**Density of states near the Fermi level and work function calculated for films with (0001) faces**

The table contains 10 films with (0001) faces together with their density of states near the Fermi level and work function, which were calculated with revPBE in GPAW 26.7.0. The crystal structures used here had been relaxed beforehand with PBEsol.

| crystal | crystal structure | film | DOS within 0.2 eV of the Fermi level (states/eV per atom) | work function (eV) |
|---|---|---|---|---|
| Ag(0001) | P6_3/mmc | 16.3 Å | 0.29 | 4.3 |
| NiSi2(0001) | CdI2 type | 10.6 Å | 0.47 | 5.3 |
| VSi2(0001) | – | 8 Å, V at the surface | 0.60 | 4.0 |
| TaVSi4(0001) | – | 8 Å, Ta at the surface | 0.70 | 3.7 |
| NbVSi4(0001) | – | 8 Å, Nb at the surface | 0.75 | 3.6 |
| NbSi2(0001) | P6_422 | 8.8 Å | 0.76 | 3.9 |
| ReW3(0001) | R-3m | 5.4 Å | 0.84 | 4.2 |
| Zr3Hf(0001) | P6_3/mmc | 7.6 Å | 1.62 | 4.2 |
| Pd2Pt(0001) | P-3m1 | 20.2 Å | 1.78 | 6.1 |
| Ce2O3(0001) | P-3m1 | 11.9 Å | 2.04 | 2.4 |

The largest work function in the table was found for Pd2Pt(0001), at 6.1 eV, while the smallest work function was that of Ce2O3(0001), at 2.4 eV. I looked for a link between density of states near the Fermi level and work function but found none that was clear in these data.